For 14 crystals of space group I4/mmm, the densities of states near the Fermi level were calculated with rev-vdW-DF2. The calculations were done in CP2K. The table shows the results. A relaxation with r2SCAN was done first. The calculations here use the resulting structures. The mean atomic mass depends only on the chemical formula. It is therefore not a calculated property.

```
crystal   DOS within 0.2 eV of the Fermi level (states/eV per atom)  mean atomic mass (u)
BaRh2P2                                                        0.69                    81
BaRh2Sb2                                                       0.85                   117
Ta3NbRu4                                                       0.83                   130
TiNb2N3                                                        0.49                    46
YRh2Ge2                                                        0.49                    88
Ti3VC4                                                         0.33                    30
Ti3WC4                                                         0.30                    47
BaRh2As2                                                       0.69                    99
Al2Cu                                                          0.35                    39
BaRh2Bi2                                                       0.95                   152
V8Au                                                           1.01                    67
GaRu3                                                          1.16                    93
Cu2Pt                                                          0.37                   107
Ti3MoC4                                                        0.30                    36
```

Of the crystals in the table, 3 contain carbon. Their mean density of states near the Fermi level is 0.31 states/eV per atom. The mean density of states near the Fermi level of all others is 0.72 states/eV per atom. The columns for mean atomic mass and density of states near the Fermi level show a trend. The density of states near the Fermi level mostly increases as the mean atomic mass increases. The trend does not hold for Cu2Pt and V8Au. Cu2Pt has a mean atomic mass of 107 u, while V8Au has 67 u. However, Cu2Pt has a density of states near the Fermi level of 0.37 states/eV per atom, which is lower than the 1.01 states/eV per atom of V8Au.